Distance to the site's neighbours and change in volume per atom of point defects in crystals that contain silicon

Table of distance to the site's neighbours and change in volume per atom for 13 point defects in crystals that contain silicon. The calculations were done in CP2K with LDA.

| crystal | crystal structure | defect | mean distance to neighbours (Å) | change in volume (%) |
|---|---|---|---|---|
| NiSi2 | I4/mmm | Co-doped, −0.75% biaxial strain in the (001) plane, cell of 24 atoms | 2.28 | -0.821 |
| ZrTiSi2 | Pmn2_1 | 25% Ge | 2.65 | 1.519 |
| Si7Sn | P-4m2 | Ga-doped, cell of 32 atoms | 2.38 | 0.411 |
| Si2GeSn | R3m | Al-doped, cell of 28 atoms | 2.52 | 0.570 |
| SiSn | P3m1 | 6.25% Al | 2.52 | 0.635 |
| Si | Ia-3 | 1.56% Bi | 2.67 | 0.957 |
| Si11Ge3 | Cm | Ga-doped, cell of 28 atoms | 2.38 | 0.141 |
| SiGe | P3m1 | 12.5% Sb | 2.67 | 4.263 |
| Si7SnC8 | R3m | 14.3% Ga | 1.98 | 2.324 |
| Si7Sn9 | Cm | 11.1% Ga | 2.45 | -2.514 |
| Si3C2 | R3m | 25% B | 1.60 | 3.527 |
| Si3Sn5 | Cm | 20% C | 2.28 | -16.490 |
| Si3Ge2Sn | P3m1 | P-doped, +1% biaxial strain in the (0001) plane, cell of 24 atoms | 2.38 | -1.293 |

In this table, change in volume per atom and distance to the site's neighbours don't show any clear relation.